# Calculated density, formation energy and mean nearest-neighbour distance of crystals of space group Cmcm that contain nitrogen

The entries in the table are the density, formation energy and mean nearest-neighbour distance of 8 crystals of space group Cmcm that contain nitrogen, computed with MACE-MPA-0 in MACE. The column with the mean atomic mass is taken from the formula of each crystal rather than computed.

```
crystal,density (g/cm³),formation energy (eV/atom),mean atomic mass (u),mean nearest-neighbour distance (Å)
Ti2NbN3,6.381,-1.51,38.44,2.1090
YAl2N3,4.627,-1.09,30.82,2.0011
Nb3N5,5.475,-0.83,43.59,2.0161
BaCaZnN2,4.497,-0.52,54.16,2.1044
SrCaZnN2,4.099,-0.66,44.22,2.0959
HfTiNbN3,9.231,-1.51,60.21,2.1899
TaNb2N3,10.432,-1.10,68.13,2.2060
Ta3N5,9.846,-1.12,76.61,2.0066
```

Averaged over the 4 crystals that contain niobium, the formation energy is -1.24 eV/atom. For the remaining crystals the mean is -0.85 eV/atom. As a rule, though not always, a crystal with a higher density has a lower formation energy. TaNb2N3 and Ti2NbN3 go against this trend. TaNb2N3 has the higher density of the two (10.432 g/cm³ against 6.381 g/cm³), yet its formation energy, -1.10 eV/atom, is higher than that of Ti2NbN3, -1.51 eV/atom.